Calculations with LDA (VWN) in FLEUR were carried out for 6 crystals of two elements. The resulting Fermi velocity and density of states near the Fermi level are summarized in the table. The calculations were carried out on structures that had already been relaxed with LDA. It should be kept in mind that the mean atomic mass follows from the formula and is not a calculated result.

```
crystal  structure  mean Fermi velocity (×10⁵ m/s)  DOS within 0.2 eV of the Fermi level (states/eV per atom)  mean atomic mass (u)
Zr2Au       I4/mmm                            4.36                                                      0.536                126.47
DyY           R-3m                            0.75                                                      6.265                125.70
CoMo2     fluorite                            3.44                                                      1.253                 83.61
MoP        WC type                            6.37                                                      0.379                 63.46
Fe3Co         Cmmm                            2.82                                                      1.239                 56.62
NiSi2     fluorite                            6.67                                                      0.292                 38.29
```

The highest Fermi velocity in the table is found for NiSi2 (6.67 ×10⁵ m/s), and the lowest Fermi velocity for DyY (0.75 ×10⁵ m/s). Crystals with a higher Fermi velocity tend to have a lower density of states near the Fermi level. Counter to the trend, CoMo2 shows a density of states near the Fermi level of 1.253 states/eV per atom, which is higher than the 1.239 states/eV per atom found for Fe3Co, even though CoMo2 has the higher Fermi velocity (3.44 ×10⁵ m/s against 2.82 ×10⁵ m/s).